We consider 13 point defects in crystals that contain selenium. Their gap between filled and empty levels and maximum shift of a host atom were calculated at the PBE+D3(BJ) level with the unnamed code and are listed in the table.

| crystal | crystal structure | defect | gap between filled and empty levels (eV) | max. shift of a host atom (Å) |
|---|---|---|---|---|
| Hf2SeS3 | P3m1 | S interstitial, cell of 25 atoms | 0.568 | 1.04 |
| HfSn2Se2S4 | P3m1 | Se vacancy (next to 3 Sn), cell of 35 atoms | 0.331 | 0.65 |
| Ga3InSe4 | P3m1 | In interstitial, cell of 33 atoms | 0.000 | 0.44 |
| GaIn3Se4 | P3m1 | O interstitial, cell of 33 atoms | 0.549 | 0.42 |
| Se | P3_221 | H interstitial, cell of 28 atoms | 0.000 | 0.31 |
| AlInSe2 | Cm | Al-on-In antisite (site 1 of 3), cell of 36 atoms | 1.188 | 0.26 |
| WSe2 | P6_3/mmc | Cu interstitial, cell of 25 atoms | 0.000 | 0.21 |
| In2TeSe | Cm | Te-on-Se antisite (site 4 of 4), cell of 32 atoms | 0.402 | 0.12 |
| WMo3Se3S5 | Pm | S vacancy (site 3 of 5), cell of 23 atoms | 0.073 | 0.07 |
| W2SeS3 | P3m1 | S vacancy (site 1 of 3), cell of 23 atoms | 0.578 | 0.06 |
| Ga2In2Se3S | P3m1 | Se-on-S antisite, +1% biaxial strain in the (0001) plane, cell of 32 atoms | 0.252 | 0.05 |
| WMo3Se6S2 | P3m1 | Se vacancy (site 4 of 6), cell of 35 atoms | 0.378 | 0.04 |
| HfSeS | P3m1 | Se-on-S antisite, +1.5% biaxial strain in the (0001) plane, cell of 27 atoms | 0.593 | 0.03 |

The values of the maximum shift of a host atom span a range between the Se-on-S antisite in HfSeS, at 0.03 Å, and the S interstitial in Hf2SeS3, at 1.04 Å. The data give no clear sign that the maximum shift of a host atom depends on the gap between filled and empty levels. The S interstitial in Hf2SeS3 and the S vacancy in W2SeS3 have nearly the same gap between filled and empty levels, 0.568 eV and 0.578 eV, but clearly different maximum shifts of a host atom, 1.04 Å and 0.06 Å.